### Calculated elastic constant C13, elastic constant C12, elastic constant C33 and shear modulus for crystals that contain nitrogen

For 8 crystals that contain nitrogen, we calculated the elastic constant C13, elastic constant C12, elastic constant C33 and shear modulus with MACE-MPA-0 in MACE, and the results are listed in the table.

| crystal | structure | C13 (GPa) | C12 (GPa) | C33 (GPa) | shear modulus (GPa) |
|---|---|---|---|---|---|
| WMo2N3 | P-3m1 | 241 | 324.78 | 900.47 | 216.2 |
| HfW3Mo2N6 | P-3m1 | 229 | 284.07 | 782.72 | 181.6 |
| Hf2TiC2N | P3m1 | 135 | 148.44 | 504.75 | 184.9 |
| HfTa2N3 | P-6 | 162 | 236.43 | 467.11 | 93.2 |
| TaNb4VN6 | P-6 | 173 | 237.67 | 462.40 | 83.0 |
| Sc3Al2N5 | I4/mmm | 133 | 51.36 | 402.52 | 143.2 |
| Li2HfN2 | P-3m1 | 66 | 60.34 | 257.15 | 127.0 |
| AlIn5PN5 | P3m1 | 80 | 74.28 | 201.15 | 35.6 |

The highest shear modulus in the table belongs to WMo2N3, at 216.2 GPa, and the lowest to AlIn5PN5, at 35.6 GPa. You will see that shear modulus and elastic constant C33 tend to rise together: where the shear modulus is higher, the elastic constant C33 is mostly higher as well. Sc3Al2N5 and HfTa2N3 run against this: Sc3Al2N5 has the higher shear modulus (143.2 GPa against 93.2 GPa), yet its elastic constant C33 is lower (402.52 GPa against 467.11 GPa). Look also at Li2HfN2 and TaNb4VN6. The shear modulus is higher for Li2HfN2, with 127.0 GPa against 83.0 GPa for TaNb4VN6. The elastic constant C33 of Li2HfN2, however, is lower: 257.15 GPa for Li2HfN2 against 462.40 GPa for TaNb4VN6.